# A table of change in volume per atom and distance to the site's neighbours for indium-doped crystals

For 16 indium-doped crystals I computed the change in volume per atom and distance to the site's neighbours with PET-MAD-S 1.6 in UPET 0.3.1. The table gives the results.

```
crystal     crystal structure                                                               defect  change in volume (%)  mean distance to neighbours (Å)
SnS2                    Fd-3m                                           In-doped, cell of 24 atoms                 0.495                             2.64
SnPb3Te3Se             P4/mmm                                           In-doped, cell of 32 atoms                -0.727                             3.18
PbSe2                  I4/mcm                                           In-doped, cell of 24 atoms                -0.788                             3.19
Si4GeC3                  Amm2                                           In-doped, cell of 32 atoms                 2.749                             2.28
HfAl3                  I4/mmm                                           In-doped, cell of 36 atoms                 1.139                             2.95
Au                        hcp                                           In-doped, cell of 36 atoms                 0.519                             2.95
MgZnO2                   R-3m                                           In-doped, cell of 28 atoms                 3.455                             2.18
CuAu3                  P4/mmm  In-doped, +1.5% biaxial strain in the (001) plane, cell of 32 atoms                 0.340                             2.87
GeSn              zinc blende                                           In-doped, cell of 32 atoms                -0.322                             2.63
ZrAl3                  I4/mmm                                           In-doped, cell of 32 atoms                 1.072                             2.99
SiGe                    I-4m2                                           In-doped, cell of 30 atoms                 2.014                             2.57
Mg3Sb2                  P-3m1                                           In-doped, cell of 30 atoms                 0.721                             3.04
Si5GeSn2                 P3m1                                           In-doped, cell of 32 atoms                 1.531                             2.56
LuNbSi2O8               I-4m2                                           In-doped, cell of 48 atoms                 2.958                             1.98
Si5Sn2Pb                   Cm                                           In-doped, cell of 32 atoms                -0.732                             2.62
Mg2ZnCdTe4                 P1                                           In-doped, cell of 32 atoms                 1.771                             2.84
```

Most crystals with a larger distance to the site's neighbours have a smaller change in volume per atom. This does not hold for In-doped ZrAl3 and In-doped Si5Sn2Pb. With 2.99 Å against 2.62 Å, In-doped ZrAl3 has the larger distance to the site's neighbours, yet its change in volume per atom is larger: 1.072 % against -0.732 %. In-doped HfAl3 and In-doped GeSn are a further exception: In-doped HfAl3 has the larger distance to the site's neighbours (2.95 Å against 2.63 Å), yet its change in volume per atom is larger than that of In-doped GeSn (1.139 % against -0.322 %). In-doped PbSe2 has the largest distance to the site's neighbours in the table (3.19 Å), and In-doped LuNbSi2O8 has the smallest distance to the site's neighbours (1.98 Å).